Calculated ionisation energy, band gap, electron affinity and mean nearest-neighbour distance of films with (11-20) faces

We compute the ionisation energy, band gap, electron affinity and mean nearest-neighbour distance of 8 films with (11-20) faces with r2SCAN, using the unnamed plane-wave code, and collect the results in the table below.

| crystal | crystal structure | film | ionisation energy (eV) | band gap (eV) | electron affinity (eV) | mean nearest-neighbour distance (Å) |
|---|---|---|---|---|---|---|
| TiO2(11-20) | P6_222 | 12.4 Å | 7.6 | 3.646 | 3.98 | 1.816 |
| ZnGeO3(11-20) | R-3 | 7.5 Å | 7.5 | 2.590 | 4.88 | 1.870 |
| LiTaO3(11-20) | R3c | 10.4 Å | 7.1 | 4.022 | 3.11 | 1.889 |
| MgTe(11-20) | NiAs type | 12.5 Å | 6.0 | 2.133 | 3.82 | 2.865 |
| Al2PN(11-20) | P3m1 | 5.2 Å | 5.6 | 1.853 | 3.71 | 1.958 |
| Al4SbAsP2(11-20) | R3m | 8.1 Å | 5.4 | 1.226 | 4.17 | 2.389 |
| Al2Ga2InSb5(11-20) | R3m | 4.4 Å | 5.2 | 1.462 | 3.71 | 2.630 |
| ZrZnN2(11-20) | P3m1 | 9.8 Å | 4.5 | 2.532 | 1.94 | 1.971 |

- MgTe(11-20) has the largest mean nearest-neighbour distance in the table (2.865 Å), and TiO2(11-20) has the smallest mean nearest-neighbour distance (1.816 Å).
- The band gap and the mean nearest-neighbour distance run in opposite directions: where the band gap is larger, the mean nearest-neighbour distance is usually smaller.
- MgTe(11-20) and Al4SbAsP2(11-20) illustrate a departure: the band gap is 2.133 eV for MgTe(11-20) and 1.226 eV for Al4SbAsP2(11-20), but the mean nearest-neighbour distance of MgTe(11-20) (2.865 Å) is larger than that of Al4SbAsP2(11-20) (2.389 Å).